The formation energy, density and mean nearest-neighbour distance of crystals of space group P-3m1

Using VASP with r2SCAN, the formation energy, density and mean nearest-neighbour distance were calculated for 12 crystals of space group P-3m1, and the results are gathered in the table.

```
crystal      formation energy (eV/atom)  density (g/cm³)  mean nearest-neighbour distance (Å)
ScAlInN3                        -1.1046            5.860                                 2.18
Al2Ni                           -0.3141            4.645                                 2.45
Ba3CaRu2Se9                     -1.1065            5.605                                 2.69
La2YScO6                        -3.4441            5.201                                 2.29
Ta4V6SiPb                       -0.1116           11.266                                 2.61
ZnSn2Se3                        -0.4104            6.140                                 2.86
ScInN2                          -1.0722            6.460                                 2.29
Ga2PN                            0.3140            5.872                                 2.29
MgScAu6                         -0.5092           14.632                                 2.91
CsRbI2                          -1.8482            3.579                                 3.77
GaAuTe2                         -0.0515            8.702                                 2.91
ZrHf2C3                         -1.1420           10.593                                 2.33
```

Of all entries, CsRbI2 shows the largest mean nearest-neighbour distance, 3.77 Å, and ScAlInN3 the smallest, 2.18 Å. Within this table, the density and the mean nearest-neighbour distance show no clear relation to each other.

These calculations cannot show whether all of the crystals here can be made, and a few of them exist only on paper so far.